**Calculated densities of states near the Fermi level of crystals that contain sulfur**

I calculated the densities of states near the Fermi level of 16 crystals that contain sulfur with LDA, using GPAW, and put the results in the table below. The structures were relaxed beforehand with rVV10, not with the method used for these values. The mean atomic mass column comes straight from the chemical formula, not from the calculations.

| crystal | structure | mean atomic mass (u) | DOS within 0.2 eV of the Fermi level (states/eV per atom) |
|---|---|---|---|
| TiSnPb2S6 | Pm | 77 | 0.114 |
| TiSnPb2S6 | Pmm2 | 77 | 0.129 |
| Ga2CoS4 | P-3m1 | 47 | 0.255 |
| TaSn2S6 | P-3m1 | 68 | 0.264 |
| MnGa2S4 | P-3m1 | 46 | 0.267 |
| ReSn2S6 | P-3m1 | 68 | 0.357 |
| HfWTe3S | P3m1 | 130 | 0.373 |
| Ga2CuS4 | P-3m1 | 47 | 0.380 |
| ZrVS4 | P-3m1 | 45 | 0.385 |
| ReSnS4 | P-6m2 | 72 | 0.390 |
| FeS | P4/nmm | 44 | 0.549 |
| Sn2TeSe2S | P3m1 | 93 | 0.560 |
| CrGa2S4 | P-3m1 | 46 | 0.562 |
| TaMoTe3S | P3m1 | 115 | 0.676 |
| Fe2P2Se3S3 | Cm | 51 | 0.699 |
| TaNbS4 | P-6m2 | 67 | 0.853 |

As far as I can tell, the density of states near the Fermi level doesn't follow the mean atomic mass here, in either direction. The 3 crystals that contain tantalum have a mean density of states near the Fermi level of 0.598 states/eV per atom, the others one of 0.386 states/eV per atom.